Films that contain boron: density of states near the Fermi level and work function

The table lists the density of states near the Fermi level and work function of 10 films that contain boron, calculated with LDA in CP2K. All calculations used structures previously relaxed with PBE.

| crystal | crystal structure | film | DOS within 0.2 eV of the Fermi level (states/eV per atom) | work function (eV) |
|---|---|---|---|---|
| YB12(001) | Fm-3m | 3.7 Å | 0.4 | 6.1 |
| VB2(11-20) | P6/mmm | 9.0 Å | 0.4 | 5.6 |
| B3AsN2(100) | C2/m | 5.4 Å | 0.1 | 5.3 |
| CoB(001) | Pnma | 7.8 Å | 0.8 | 5.3 |
| MnFeB8(110) | P2/m | 7.5 Å | 0.3 | 5.2 |
| CoNiB2(010) | Amm2 | 8.8 Å | 0.5 | 5.1 |
| Ni2B(101) | I4/mcm | 6.5 Å | 0.7 | 5.1 |
| FeB(001) | Pnma | 6.0 Å | 0.6 | 4.8 |
| MnB(001) | Pnma | 6.2 Å | 0.8 | 4.7 |
| V3B2(100) | P4/mbm | 5.7 Å | 0.9 | 4.4 |

The density of states near the Fermi level is highest for V3B2(100) (0.9 states/eV per atom) and lowest for B3AsN2(100) (0.1 states/eV per atom). As a rule, a larger work function goes with a lower density of states near the Fermi level, though not in every case. Compare CoB(001) (work function 5.3 eV, density of states near the Fermi level 0.8 states/eV per atom) with CoNiB2(010) (work function 5.1 eV, density of states near the Fermi level 0.5 states/eV per atom). The work function is larger for CoB(001), but the density of states near the Fermi level is higher, contrary to the tendency.